Survey of defect formation energy, density of states near the Fermi level and maximum shift of a host atom in point defects in crystals that contain selenium

For this screening we calculated the defect formation energy, density of states near the Fermi level and maximum shift of a host atom of 9 point defects in crystals that contain selenium using r2SCAN+D3(BJ) as implemented in VASP, and the results are collected in the table.

```
crystal,crystal structure,defect,defect formation energy (eV),DOS within 0.4 eV of the Fermi level (states/eV per atom),max. shift of a host atom (Å)
NbMo3Se8,P-6m2,"Se vacancy (site 4 of 4), cell of 35 atoms",3.3,0.27,0.1
NbMoSe2S2,P3m1,"Se vacancy (site 1 of 4), cell of 35 atoms",3.2,0.43,0.1
NbSe2,P6_3/mmc,"Se interstitial, cell of 25 atoms",3.2,0.46,0.2
PtTeSe,P3m1,"Te vacancy, cell of 26 atoms",2.3,0.36,0.1
Ta2Se,P4/nmm,"B interstitial, cell of 25 atoms",1.0,0.52,0.4
NiTeSe,P3m1,"H interstitial, cell of 28 atoms",0.8,0.44,0.4
ZrTeSe,P3m1,"H interstitial, cell of 28 atoms",0.7,0.15,0.2
NbMoSe4,P-6m2,"Mo-on-Nb antisite, cell of 24 atoms",0.6,0.33,0.1
ZrPtSe2S2,P3m1,"Se-on-S antisite (next to 3 Zr), cell of 24 atoms",0.5,0.08,0.0
```

The B interstitial in Ta2Se stands out with the highest density of states near the Fermi level in the table (0.52 states/eV per atom), and the Se-on-S antisite in ZrPtSe2S2 has the lowest density of states near the Fermi level (0.08 states/eV per atom). The maximum shift of a host atom and the density of states near the Fermi level follow each other fairly well. A larger maximum shift of a host atom usually means a higher density of states near the Fermi level. Not every crystal fits, though. The H interstitial in ZrTeSe has a maximum shift of a host atom of 0.2 Å against 0.1 Å for the Se vacancy in NbMoSe2S2, but its density of states near the Fermi level, at 0.15 states/eV per atom, is lower than the 0.43 states/eV per atom of the Se vacancy in NbMoSe2S2.

The defects are neutral, and their energies refer to atoms exchanged with the pure elements.